**Calculated Poisson's ratio, shear modulus and longitudinal speed of sound of crystals that contain vanadium**

Listed below are 9 crystals that contain vanadium with their Poisson's ratio, shear modulus and longitudinal speed of sound. These are calculated values, obtained with PET-OMAD-S in UPET.

```
crystal     structure  Poisson's ratio  shear modulus (GPa)  longitudinal speed of sound (km/s)
ZrV2B6           R-3m             0.15                213.1                                 9.7
VMo3N4          P-6m2             0.29                159.1                                 7.9
TaNbVC2           R3m             0.29                112.0                                 6.2
V3Pt            Pm-3n             0.30                 99.6                                 5.7
Nb3VFe4Sb4      P-43m             0.34                 65.4                                 5.5
VGaC2              Cm             0.35                 58.2                                 7.0
TiVMo            Imma             0.37                 47.5                                 5.7
ZrHfV2Re2        Imm2             0.39                 45.0                                 4.4
TaVSe5            P-1             0.23                 37.0                                 3.9
```

The shear modulus is highest for ZrV2B6 and lowest for TaVSe5, at 213.1 GPa and 37.0 GPa. The longitudinal speed of sound and the shear modulus tend to rise together: crystals with a higher longitudinal speed of sound mostly show a higher shear modulus. For VGaC2 and V3Pt the tendency is reversed. The longitudinal speed of sound is 7.0 km/s for VGaC2 and 5.7 km/s for V3Pt, while the shear modulus is 58.2 GPa and 99.6 GPa, so that the shear modulus of VGaC2 is lower despite its higher longitudinal speed of sound.